### Density of states near the Fermi level, maximum zone-centre phonon frequency without LO shift and formation energy across crystals that contain nickel

The table below lists the density of states near the Fermi level, maximum zone-centre phonon frequency without LO shift and formation energy of 9 crystals that contain nickel, all calculated with revPBE in SIESTA.

| crystal | DOS within 0.2 eV of the Fermi level (states/eV per atom) | max. phonon at Γ, no LO shift (cm⁻¹) | formation energy (eV/atom) |
|---|---|---|---|
| Al2NiRh (P4/mmm) | 0.45 | 390.25 | -0.860 |
| Ni3Pd2RuSi3 (Amm2) | 0.51 | 387.35 | -0.550 |
| Co2NiS4 (C2/m) | 0.66 | 370.03 | -0.273 |
| LuNiPtSi2 (I4mm) | 0.43 | 353.61 | -0.753 |
| TiAlCoNi (Pmmm) | 0.89 | 339.54 | -0.493 |
| AlNi (CsCl type) | 0.44 | 279.43 | -0.664 |
| Zr2InNiAu (Cmmm) | 0.63 | 254.71 | -0.504 |
| ZnNiRu2 (P4/mmm) | 1.40 | 245.05 | 0.128 |
| NiPb2 (Pnnm) | 0.64 | 182.96 | 0.211 |

If you sort by maximum zone-centre phonon frequency without LO shift, Al2NiRh comes out on top with 390.25 cm⁻¹ and NiPb2 at the bottom with 182.96 cm⁻¹. There is a general tendency for the formation energy to be lower when the maximum zone-centre phonon frequency without LO shift is higher, but it is a tendency, not a strict rule. Compare Co2NiS4 with AlNi. Although Co2NiS4 has the higher maximum zone-centre phonon frequency without LO shift, 370.03 cm⁻¹ against 279.43 cm⁻¹, its formation energy of -0.273 eV/atom is higher than that of AlNi, -0.664 eV/atom.